# Calculated band gap and electron affinity for films with (111) faces that contain oxygen

This data set lists the band gap and electron affinity of 6 films with (111) faces that contain oxygen, all calculated with HSE06@PBE in GPAW. Structural relaxation was done beforehand with PBEsol, and the values here were calculated on those structures.

```
crystal        crystal structure                     film  band gap (eV)  electron affinity (eV)
Li2O(111)           antifluorite                   13.2 Å            4.3                   0.890
KNa3O2(111)                    –   13 Å, K at the surface            1.8                   1.120
Na2O(111)           antifluorite                   19.2 Å            3.1                   1.285
Na3LiO2(111)                   –  13 Å, Li at the surface            3.6                   1.886
Na3AgO2(111)                   –  13 Å, Ag at the surface            1.5                   4.047
Li8Ag2O5(111)                  –  13 Å, Ag at the surface            1.3                   4.592
```

There is a tendency, with some exceptions, for the band gap to be smaller in crystals where the electron affinity is larger. Na3LiO2(111) and KNa3O2(111) go against this tendency. The electron affinity of Na3LiO2(111) (1.886 eV) is larger than that of KNa3O2(111) (1.120 eV), yet its band gap (3.6 eV) is larger than the band gap of KNa3O2(111) (1.8 eV). Li2O(111) has the largest band gap in this set, 4.3 eV, while Li8Ag2O5(111) has the smallest, 1.3 eV.